**Computed Poisson's ratio, volume per atom and density, crystals that contain zinc**

Scope: 13 crystals that contain zinc. Quantities: Poisson's ratio, volume per atom and density. Method: PW91, run in SIESTA.

| crystal | structure | Poisson's ratio | volume per atom (Å³) | density (g/cm³) |
|---|---|---|---|---|
| ZnCd2Te3 | I-4m2 | 0.350 | 34.203 | 5.4 |
| ZnCd2Se3 | I-4m2 | 0.349 | 27.763 | 5.3 |
| ZnCd2S3 | I-4m2 | 0.345 | 24.149 | 4.4 |
| ZnSe | wurtzite | 0.324 | 23.381 | 5.1 |
| LaZnPt2 | P4/mmm | 0.389 | 19.661 | 12.6 |
| LuZnAlPd | F-43m | 0.381 | 17.378 | 8.9 |
| ZnAg | CsCl type | 0.405 | 15.831 | 9.1 |
| TiZn | R-3m | 0.341 | 15.824 | 5.9 |
| ZnPt3 | Cu3Au type | 0.361 | 15.192 | 17.8 |
| MgZnIn4O8 | F-43m | 0.318 | 13.430 | 6.0 |
| ZnCu | CsCl type | 0.354 | 12.604 | 8.5 |
| MgZn2N2 | P-3m1 | 0.302 | 11.231 | 5.4 |
| LiZnAlF6 | P312 | 0.292 | 10.482 | 3.8 |

The Poisson's ratio ranges from 0.292 for LiZnAlF6 to 0.405 for ZnAg. Sorting by density shows a tendency: a higher density is usually paired with a higher Poisson's ratio. One exception is MgZnIn4O8 against ZnCd2Se3: MgZnIn4O8 has the higher density (6.0 g/cm³ against 5.3 g/cm³), yet its Poisson's ratio is lower (0.318 against 0.349). Another deviation occurs between MgZn2N2 and ZnCd2S3. The density is higher for MgZn2N2 (5.4 g/cm³) than for ZnCd2S3 (4.4 g/cm³), whereas the Poisson's ratio is lower for MgZn2N2 (0.302) than for ZnCd2S3 (0.345).

Calculations of this kind say nothing about whether each crystal can be made, and some of these crystals exist only on paper.